### Point defects in crystals that contain tungsten: calculated change in volume per atom and distance to the site's neighbours

The table below lists the change in volume per atom and distance to the site's neighbours of 12 point defects in crystals that contain tungsten, all calculated with PET-MAD-S 1.6 in UPET.

| crystal | crystal structure | defect | change in volume (%) | mean distance to neighbours (Å) |
|---|---|---|---|---|
| WMo2 | I4/mmm | Ti-doped, cell of 27 atoms | −0.15 | 2.7572 |
| WMoAs2P2 | Cm | 25% Te | 4.30 | 2.6697 |
| TaWSi4 | C2/m | 25% Nb | 1.01 | 2.6616 |
| WSi2 | I4/mmm | Nb-doped, cell of 27 atoms | 0.82 | 2.6246 |
| Ni4W | I4/m | 25% Mo | −0.07 | 2.5278 |
| W2MoN3 | Pmn2_1 | 8.33% O | 1.64 | 2.3214 |
| WMo3N4 | P-3m1 | 6.25% O | 0.52 | 2.2671 |
| TaWMo2N4 | P3m1 | 25% B | 3.37 | 2.2220 |
| Nb3W3C5 | Cm | 6.67% B | 0.62 | 2.2127 |
| TiWN2 | P3m1 | 25% O | 0.01 | 2.1195 |
| WSi4C5 | R3m | P-doped, cell of 40 atoms | −0.58 | 1.8258 |
| WB2 | P6_3/mmc | O-doped, cell of 48 atoms | 0.79 | 1.7764 |

If we compare the distance to the site's neighbours with the change in volume per atom, no clear pattern emerges from these crystals.